Films with (010) faces compared by work function and density of states near the Fermi level

The table below holds calculated values of work function and density of states near the Fermi level for 7 films with (010) faces. All of them come from r2SCAN runs in VASP. A relaxation with PBE provides the crystal structures used here.

```json
[
  {"crystal": "CuAsS(010)", "crystal structure": "Pnma", "film": "3.8 Å", "work function (eV)": 5.141, "DOS within 0.2 eV of the Fermi level (states/eV per atom)": 0.17},
  {"crystal": "PdSe2(010)", "crystal structure": "Pa-3", "film": "12.5 Å", "work function (eV)": 5.050, "DOS within 0.2 eV of the Fermi level (states/eV per atom)": 0.42},
  {"crystal": "HfWO4(010)", "crystal structure": "Cmmm", "film": "3.5 Å", "work function (eV)": 4.782, "DOS within 0.2 eV of the Fermi level (states/eV per atom)": 0.46},
  {"crystal": "Al6Co(010)", "crystal structure": "Immm", "film": "7.5 Å", "work function (eV)": 4.122, "DOS within 0.2 eV of the Fermi level (states/eV per atom)": 0.47},
  {"crystal": "W2Mo(010)", "crystal structure": "Cmmm", "film": "9.5 Å", "work function (eV)": 3.974, "DOS within 0.2 eV of the Fermi level (states/eV per atom)": 0.95},
  {"crystal": "MgAl2(010)", "crystal structure": "Cmmm", "film": "12.6 Å", "work function (eV)": 3.882, "DOS within 0.2 eV of the Fermi level (states/eV per atom)": 0.47},
  {"crystal": "Ti5CN4(010)", "crystal structure": "Immm", "film": "4.3 Å", "work function (eV)": 2.632, "DOS within 0.2 eV of the Fermi level (states/eV per atom)": 0.47}
]
```

CuAsS(010) shows the lowest density of states near the Fermi level, 0.17 states/eV per atom, and W2Mo(010) the highest, 0.95 states/eV per atom. Crystals with a larger work function mostly have a lower density of states near the Fermi level. Compare W2Mo(010) with Ti5CN4(010): W2Mo(010) has the larger work function (3.974 eV versus 2.632 eV) but the higher density of states near the Fermi level (0.95 states/eV per atom versus 0.47 states/eV per atom).